Mean nearest-neighbour distance and density across crystals that contain indium

The values below are calculated with PBEsol in SIESTA 5.4.2 and cover the mean nearest-neighbour distance and density of 11 crystals that contain indium. The calculations do not produce the mean atomic mass, which follows from the chemical formula.

```
crystal      structure  mean nearest-neighbour distance (Å)  density (g/cm³)  mean atomic mass (u)
AlGa3InAs4P         Cm                               2.4540             4.79                    68
Li4GaIn2As        C2/m                               2.7377             4.81                    50
NaIn2         P6_3/mmc                               3.0538             5.36                    84
In4Sb3P             Cm                               2.7006             5.45                   107
ScAl2InN4          R3m                               2.1404             5.48                    34
In3AsN2           P3m1                               2.2522             6.33                    75
In4AsN3          P-43m                               2.2678             6.43                    72
In2BiSb           Pmm2                               3.0595             8.05                   140
ZrInNi2        Heusler                               2.6997             8.86                    81
InRh         CsCl type                               2.7758            10.98                   109
InPd3           I4/mmm                               2.7758            11.45                   109
```

The largest mean nearest-neighbour distance belongs to In2BiSb, with 3.0595 Å. At the other end, the mean nearest-neighbour distance of ScAl2InN4 is smallest, with 2.1404 Å. A larger mean nearest-neighbour distance largely goes together with a higher mean atomic mass, though not for every pair of crystals. Compared with In3AsN2, Li4GaIn2As has a larger mean nearest-neighbour distance (2.7377 Å against 2.2522 Å) but a lower mean atomic mass (50 u against 75 u), contrary to the trend.